# Ionisation energy, minimum direct gap and surface energy for films that contain aluminium

Listed below are 10 films that contain aluminium with their ionisation energy, minimum direct gap and surface energy, all calculated with PBEsol in Quantum ESPRESSO 7.5.

```
crystal           crystal structure   film  ionisation energy (eV)  minimum direct gap (eV)  surface energy (J/m²)
GaAlN2(100)                  Pmn2_1  7.9 Å                     5.8                    2.230                   2.14
Al2GaN3(11-20)                 P3m1  6.2 Å                     5.8                    2.170                   2.23
Al4GaP5(100)                   Imm2  3.9 Å                     6.0                    2.166                   0.80
AlGa3InP5(11-20)                R3m  3.9 Å                     5.7                    2.018                   0.66
GaAlAs2(11-20)                  R3m  4.0 Å                     5.4                    1.825                   0.61
AlB2N3(100)                   I-4m2  8.1 Å                     5.4                    1.453                   2.22
AlGaInAs3(100)                 Imm2  4.1 Å                     5.2                    1.420                   0.55
AlCuTe2(11-20)                 P3m1  8.5 Å                     5.2                    1.083                   0.24
AlGa2AsP2(010)                   Cm  5.9 Å                     5.4                    0.698                   0.91
Al2GaP3(11-20)                 P3m1  5.8 Å                     5.6                    0.509                   1.02
```

Averaged over the 3 crystals that contain arsenic, the ionisation energy is 5.3 eV. For the rest, it is 5.6 eV. Across the table, minimum direct gap mostly increases along with ionisation energy, so a higher ionisation energy tends to mean a larger minimum direct gap. For Al2GaP3(11-20) (ionisation energy 5.6 eV, minimum direct gap 0.509 eV) and AlGaInAs3(100) (ionisation energy 5.2 eV, minimum direct gap 1.420 eV), the tendency fails: the higher ionisation energy belongs to Al2GaP3(11-20), yet its minimum direct gap is smaller.